For 8 crystals of space group I-4m2 that contain phosphorus, the table gives the mean nearest-neighbour distance and band gap. These are calculated values, obtained with rev-vdW-DF2 in CP2K. Note the difference in origin: the mean atomic mass follows from the formula, while the other values were calculated.

| crystal | mean atomic mass (u) | mean nearest-neighbour distance (Å) | band gap (eV) |
|---|---|---|---|
| GaIn2Bi2P | 125 | 2.717 | 0.00 |
| In3AsP2 | 80 | 2.601 | 0.00 |
| In3As2P | 88 | 2.638 | 0.00 |
| AlIn2Bi2P | 118 | 2.712 | 0.00 |
| In2BP3 | 56 | 2.331 | 0.27 |
| Ga2InP3 | 58 | 2.424 | 0.84 |
| AlB2PN2 | 18 | 1.780 | 1.23 |
| Al3AsP2 | 36 | 2.401 | 1.54 |

As a rule of thumb, a higher mean atomic mass goes with a smaller band gap in this table, with some exceptions. Ga2InP3 and In2BP3 go against the tendency. Although the mean atomic mass of Ga2InP3 is higher (58 u versus 56 u), its band gap is larger than that of In2BP3 (0.84 eV versus 0.27 eV). If we take the 3 crystals that contain aluminium, their band gap averages 0.92 eV. For the rest of the table the average is 0.22 eV.